### Table of band gaps for crystals of three elements

In this experiment 8 crystals of three elements were calculated with r2SCAN+D4 in the unnamed code, and their band gaps are set out below. No relaxation was performed at this stage. The structures had already been relaxed with PBEsol. Only the mean atomic mass is not a computed value. It is given by the formula of each crystal.

```
crystal   structure  band gap (eV)  mean atomic mass (u)
In2CuAu3       P4mm            0.0                 147.3
GaInSb2         R3m            0.0                 107.0
KAgTe        P4/nmm            1.3                  91.5
In2AsP          R3m            0.5                  83.9
In2PN        Pmc2_1            0.0                  68.7
Na3I2Br       P-6m2            4.0                  67.1
Na3SbSe4      I-43m            1.3                  63.3
Al2GaAs3       P3m1            1.6                  58.1
```

Dividing the table by whether the crystals contain indium gives a mean band gap of 0.1 eV for the 4 that do and 2.0 eV for those that do not. On the whole, the mean atomic mass is lower where the band gap is larger. KAgTe and In2PN do not fit the pattern. With 1.3 eV, KAgTe has a larger band gap than In2PN with 0.0 eV, yet the mean atomic mass of KAgTe (91.5 u) is higher than that of In2PN (68.7 u).